Here we have 12 point defects in crystals that contain nitrogen, and for each of them the change in volume per atom and distance to the site's neighbours as calculated with PET-OMat-S+D3(BJ). The calculations were run in UPET.

| crystal | crystal structure | defect | change in volume (%) | mean distance to neighbours (Å) |
|---|---|---|---|---|
| ScAlGa2N4 | P-42m | 6.25% C | 0.782 | 2.01 |
| AlIn2N3 | Cm | 16.7% Si | 10.407 | 2.46 |
| NbZn2BiN4 | Pm | Sn-doped, −0.75% biaxial strain in the (010) plane, cell of 32 atoms | -1.048 | 2.19 |
| CsCSN | Pnma | Ga-doped, cell of 32 atoms | 2.053 | 1.75 |
| AlN | wurtzite | 25% C | 4.340 | 1.99 |
| Si3Ge3N8 | P-6 | Ga-doped, cell of 28 atoms | 0.822 | 1.89 |
| Ga5InN6 | R3 | 10% Zn | 0.556 | 2.02 |
| SiGeSnN4 | Pm | 12.5% C | 2.558 | 1.90 |
| Al2InN3 | Cmc2_1 | 5.56% C | 1.129 | 1.92 |
| Ge2SiN4 | P1 | Al-doped, cell of 28 atoms | 0.113 | 1.85 |
| InAlN2 | P3m1 | Cd-doped, cell of 36 atoms | 2.725 | 2.28 |
| YAlGaN3 | Cc | 16.7% Sn | 1.563 | 2.06 |

Knowing the change in volume per atom of a crystal in this table tells us little about its distance to the site's neighbours. The distance to the site's neighbours spans from 1.75 Å for Ga-doped CsCSN up to 2.46 Å for AlIn2N3 with 16.7% Si.